# Crystals of three elements: mean nearest-neighbour distances

GPAW calculations at the PBE level were carried out for 6 crystals of three elements, and the resulting mean nearest-neighbour distances are tabulated below. The mean atomic mass is not a result of the calculations but follows directly from the formula.

| crystal | structure | mean nearest-neighbour distance (Å) | mean atomic mass (u) |
|---|---|---|---|
| Fe5NiTe6 | P-3m1 | 2.6091 | 91.96 |
| Cs4P3Br3 | Cm | 3.0438 | 86.43 |
| ZrCo6Ge6 | P6/mmm | 2.4579 | 67.74 |
| MnFeAs | P-62m | 2.4319 | 61.90 |
| WGeO4 | P4/mmm | 2.1117 | 53.41 |
| YHO2 | Pnma | 1.5005 | 30.48 |

Where the mean atomic mass is higher, the mean nearest-neighbour distance is, as a rule, larger too. Against this trend, the mean nearest-neighbour distance of Fe5NiTe6 (2.6091 Å) is smaller than that of Cs4P3Br3 (3.0438 Å), even though the mean atomic mass of Fe5NiTe6 (91.96 u) is higher than that of Cs4P3Br3 (86.43 u). Of all entries, the mean nearest-neighbour distance is largest for Cs4P3Br3 (3.0438 Å) and smallest for YHO2 (1.5005 Å).